# Calculated median optical transition energy and reflectance at 589 nm for crystals that contain copper

For 10 crystals that contain copper, the table gives the median optical transition energy and reflectance at 589 nm calculated with r2SCAN in VASP. No calculation is involved in the mean atomic mass, which is taken from the formula.

\begin{tabular}{lrrr}
\hline
crystal & median optical transition energy (eV) & reflectance at 589 nm (\%) & mean atomic mass (u) \\
\hline
AlCuS2 (Pmn2\_1) & 6.14 & 24 & 38.7 \\
AlCuS2 (P1) & 6.52 & 22 & 38.7 \\
ScCuS2 (I-42d) & 4.02 & 34 & 43.2 \\
CuBSeS (P-4) & 5.45 & 28 & 46.3 \\
ZnCu2GeS4 (I-42m) & 5.11 & 26 & 49.2 \\
Ca2Cu2AsP (P-6m2) & 3.04 & 48 & 52.2 \\
CdCu2SiSe4 (I-42m) & 4.56 & 29 & 72.9 \\
Cu2HgGeTeS3 (Cm) & 3.16 & 32 & 78.0 \\
In4Cu4Se7S (Imm2) & 3.33 & 27 & 81.1 \\
CdCu2SiTe4 (Aem2) & 3.42 & 31 & 97.2 \\
\hline
\end{tabular}

The highest reflectance at 589 nm in the table belongs to Ca2Cu2AsP (48 %), the lowest to AlCuS2 (P1) (22 %). Crystals with a higher median optical transition energy mostly have a lower reflectance at 589 nm. Against the tendency, ScCuS2 has a higher median optical transition energy than In4Cu4Se7S (4.02 eV against 3.33 eV) and still a reflectance at 589 nm that is higher, 34 % against 27 %. Of the crystals in the table, 7 contain sulfur. Their mean reflectance at 589 nm is 28 %, while the remaining ones average 36 %.